### Longitudinal speed of sound, entropy at 298 K and Poisson's ratio in crystals that contain antimony

The values in the following table are the longitudinal speed of sound, entropy at 298 K and Poisson's ratio of 18 crystals that contain antimony. I obtained them from PET-OMAD-S calculations carried out in UPET 0.3.1.

| crystal | longitudinal speed of sound (km/s) | entropy at 298 K (J/(K·mol of atoms)) | Poisson's ratio |
|---|---|---|---|
| B3SbAs2 (Imm2) | 6.52 | 18 | 0.1997 |
| B3SbAsP (Cm) | 7.21 | 17 | 0.2067 |
| Li3Sb (Fm-3m) | 4.26 | 28 | 0.2190 |
| B4Sb3P (P-43m) | 6.09 | 19 | 0.2403 |
| Ga2SbP (I-42d) | 4.70 | 33 | 0.2545 |
| BaAuSb (P6_3/mmc) | 3.19 | 50 | 0.2631 |
| Al4SbAs3 (I-42m) | 5.29 | 30 | 0.2639 |
| Ga2BSbAs2 (I-4m2) | 4.76 | 30 | 0.2780 |
| Al2SbAs (P3m1) | 4.89 | 31 | 0.2800 |
| PtSb2 (Pa-3) | 4.03 | 38 | 0.2931 |
| In4Sb3As (P-43m) | 3.54 | 43 | 0.2941 |
| TaFeSb (half-Heusler) | 4.75 | 31 | 0.2951 |
| Sc4NiPd3Sb4 (P-43m) | 4.85 | 34 | 0.2957 |
| GaIn2SbAs2 (I-4m2) | 3.78 | 40 | 0.3008 |
| Mg4AgPd3Sb4 (P-43m) | 4.14 | 36 | 0.3424 |
| BaCd2Sb2 (P-3m1) | 2.99 | 50 | 0.3533 |
| TaRuSb (half-Heusler) | 4.80 | 34 | 0.3628 |
| VFeSb (half-Heusler) | 5.18 | 28 | 0.3741 |

I find the highest longitudinal speed of sound for B3SbAsP and the lowest for BaCd2Sb2, at 7.21 km/s and 2.99 km/s respectively. Where one crystal has a higher longitudinal speed of sound than another, its entropy at 298 K is usually lower. Sc4NiPd3Sb4 has a higher longitudinal speed of sound than Li3Sb (4.85 km/s against 4.26 km/s), yet its entropy at 298 K is higher: 34 J/(K·mol of atoms) against 28 J/(K·mol of atoms). I compared the 4 crystals that contain boron with the remainder. Their mean longitudinal speed of sound is 6.14 km/s, that of the others 4.31 km/s.